Calculated work function and density of states near the Fermi level of films that contain niobium

Calculated with LDA in GPAW, the work function and density of states near the Fermi level of 16 films that contain niobium are summarized in the following table. Each structure had been relaxed with PBE before the present calculations.

| crystal | crystal structure | film | work function (eV) | DOS within 0.2 eV of the Fermi level (states/eV per atom) |
|---|---|---|---|---|
| NbPS(001) | Immm | 6.0 Å | 5.4 | 0.49 |
| Nb2Se3(010) | P2_1/m | 6.9 Å | 5.1 | 0.45 |
| TiNbRe2(010) | – | 9 Å, Nb at the surface | 5.1 | 0.81 |
| TaNb3(110) | Fm-3m | 11.7 Å | 4.8 | 1.44 |
| NbSiAs(100) | P4/nmm | 8.8 Å | 4.8 | 0.52 |
| NbW3C4(100) | Imm2 | 7.4 Å | 4.7 | 0.58 |
| NbGe2(0001) | P6_222 | 4.5 Å | 4.6 | 0.72 |
| ScNbSi4(010) | Amm2 | 3.6 Å | 4.5 | 0.56 |
| NbSi2(0001) | P6_422 | 11.0 Å | 4.3 | 0.79 |
| Nb2Mo3(100) | – | 13 Å, Mo at the surface | 4.3 | 0.76 |
| NbN(11-20) | WC type | 4.4 Å | 4.1 | 0.87 |
| NbC(001) | rock salt | 13.4 Å | 4.1 | 0.35 |
| TaNb2C3(001) | I4/mmm | 20.2 Å | 4.1 | 0.33 |
| Nb5V3Cr2(100) | – | 8 Å, Cr at the surface | 3.9 | 1.20 |
| HfNbC2(110) | P4/mmm | 9.1 Å | 3.9 | 0.24 |
| Nb2C(10-10) | – | 11 Å, Nb at the surface | 3.6 | 0.72 |

No clear relation between work function and density of states near the Fermi level is apparent in this table.